**Calculated Young's modulus, Poisson's ratio, Debye temperature and density for crystals that contain calcium**

The table lists the Young's modulus, Poisson's ratio, Debye temperature and density of 13 crystals that contain calcium, calculated with PET-OMAD-S in UPET.

```
crystal     structure  Young's modulus (GPa)  Poisson's ratio  elastic Debye temperature (K)  density (g/cm³)
Ca3MgS4         Pm-3m                    103            0.220                         473.51             2.67
CaMg2SbN       P4/mmm                    137            0.181                         469.96             4.08
CaRu2P2        I4/mmm                    195            0.212                         464.91             6.47
CaClF          P4/nmm                     76            0.281                         400.20             3.14
CaF2             Pnnm                     65            0.340                         395.10             2.76
CaPd2P2        I4/mmm                    136            0.311                         372.91             6.42
Sr3CaS4         Pm-3m                     84            0.238                         348.43             3.49
Ca2GaGe          Amm2                     76            0.210                         328.10             3.74
Ca2As5P            Cm                     71            0.251                         292.57             4.63
Sr2CaTe3        P-3m1                     56            0.246                         218.56             4.82
SrCa3Pb12       Im-3m                     40            0.331                         135.45             9.60
CaAg3      Cu3Au type                     23            0.442                         127.69             7.69
NaCaI3           Pnma                     12            0.271                         107.39             3.88
```

- Crystals with a higher Debye temperature mostly have a higher Young's modulus as well.
- The tendency does not hold for CaF2 and Ca2GaGe. Although CaF2 has a higher Debye temperature (395.10 K against 328.10 K), its Young's modulus of 65 GPa is lower than the 76 GPa of Ca2GaGe.
- Of all entries, CaRu2P2 has the highest Young's modulus (195 GPa) and NaCaI3 the lowest Young's modulus (12 GPa).